## Table of surface energy and density of states near the Fermi level for films that contain platinum

We look at 13 films that contain platinum in this table. The surface energy and density of states near the Fermi level were calculated with PBE, using VASP.

| crystal | crystal structure | film | surface energy (J/m²) | DOS within 0.2 eV of the Fermi level (states/eV per atom) |
|---|---|---|---|---|
| AuPtSn2(11-20) | P-3m1 | 4.3 Å | 0.5 | 0.334 |
| ZnPtSn2(10-10) | P-3m1 | 15.2 Å | 0.6 | 0.424 |
| Pt3Te4(10-11) | R-3m | 10.4 Å | 0.7 | 0.525 |
| NiPtSiGe(110) | P4mm | 7.1 Å | 0.7 | 0.356 |
| PtGe(100) | Pnma | 11.6 Å | 1.2 | 0.349 |
| NiPtGe2(010) | Pmc2_1 | 6.1 Å | 1.5 | 0.625 |
| PdPt(110) | I4_1/amd | 8.4 Å | 1.8 | 2.148 |
| VNiPt(110) | Imm2 | 4.3 Å | 1.9 | 0.875 |
| Fe3Pd2Pt(110) | P4/mmm | 7.7 Å | 1.9 | 0.989 |
| Al2CoPtRu2(110) | P4mm | 6.2 Å | 1.9 | 1.003 |
| CoNiPt(11-20) | P3m1 | 5.3 Å | 2.0 | 1.292 |
| Ni4Pt3(100) | C2/m | 10.7 Å | 2.0 | 1.654 |
| NiPtRu2(010) | C2/m | 5.4 Å | 2.4 | 1.885 |

Of all crystals here, NiPtRu2(010) has the highest surface energy: 2.4 J/m². AuPtSn2(11-20) has the lowest surface energy: 0.5 J/m². Compare the density of states near the Fermi level with the surface energy. On the whole, a higher density of states near the Fermi level comes with a higher surface energy. PdPt(110) and CoNiPt(11-20) break the pattern. PdPt(110) has the higher density of states near the Fermi level, at 2.148 states/eV per atom against 1.292 states/eV per atom. Its surface energy, 1.8 J/m², is lower than the 2.0 J/m² of CoNiPt(11-20).